Table below has 9 crystals that contain lithium. Columns: effective electron mass and formation energy. All values calculated with PBE+D3(BJ) in Quantum ESPRESSO 7.5.

<table>
<tr><th>crystal</th><th>structure</th><th>electron mass (mₑ)</th><th>formation energy (eV/atom)</th></tr>
<tr><td>LiAuI4</td><td>P2_1/c</td><td>0.6</td><td>-0.74</td></tr>
<tr><td>LiInO2</td><td>P4/nmm</td><td>0.4</td><td>-1.71</td></tr>
<tr><td>NaLiHgTe2</td><td>P-4m2</td><td>0.1</td><td>-0.49</td></tr>
<tr><td>Li4I3Cl</td><td>P3m1</td><td>0.4</td><td>-1.54</td></tr>
<tr><td>LiIO4</td><td>I4_1/a</td><td>0.5</td><td>-0.72</td></tr>
<tr><td>LiBiNF</td><td>R3m</td><td>0.7</td><td>-1.02</td></tr>
<tr><td>LiSe2ClO2</td><td>Imm2</td><td>1.6</td><td>0.22</td></tr>
<tr><td>LiH2N</td><td>P4_2/ncm</td><td>0.5</td><td>-0.55</td></tr>
<tr><td>LiBH8O7</td><td>P-1</td><td>2.4</td><td>-1.28</td></tr>
</table>

In this table, effective electron mass does not track formation energy in any visible way. The effective electron mass of LiBH8O7 is the largest here, 2.4 mₑ. That of NaLiHgTe2 is the smallest, 0.1 mₑ. 4 crystals contain oxygen. Their mean effective electron mass is 1.2 mₑ. The others average 0.5 mₑ.